### Elastic constant C33, maximum zone-centre phonon frequency without LO shift, formation energy and Young's modulus in crystals that contain tungsten

The table holds the elastic constant C33, maximum zone-centre phonon frequency without LO shift, formation energy and Young's modulus of 8 crystals that contain tungsten. All values are my own calculations with PBEsol, run in VASP.

| crystal | structure | C33 (GPa) | max. phonon at Γ, no LO shift (cm⁻¹) | formation energy (eV/atom) | Young's modulus (GPa) |
|---|---|---|---|---|---|
| WMoC | P3m1 | 538.04 | 635.40 | −0.084 | 419.3 |
| TaW2Mo | P4/mmm | 486.75 | 234.93 | −0.080 | 332.5 |
| SrWS4 | I4_1/a | 48.81 | 474.24 | −0.951 | 31.2 |
| Ir3Ru3W2 | P-6m2 | 746.76 | 249.42 | −0.283 | 561.1 |
| TiTaW2Mo4 | P4/mmm | 453.97 | 297.13 | −0.143 | 296.7 |
| W2Si3Ge | P4mm | 503.07 | 437.44 | −0.328 | 433.2 |
| PtWMo2 | P4/mmm | 392.46 | 234.15 | −0.083 | 341.4 |
| VWN | R3m | 475.68 | 643.92 | −0.607 | 267.9 |

The Young's modulus ranges from 31.2 GPa for SrWS4 to 561.1 GPa for Ir3Ru3W2. There is a tendency for the elastic constant C33 to be higher in crystals whose Young's modulus is higher, but it does not hold for every pair. Compare PtWMo2 with VWN: the first has the higher Young's modulus (341.4 GPa against 267.9 GPa) and still the lower elastic constant C33 (392.46 GPa against 475.68 GPa).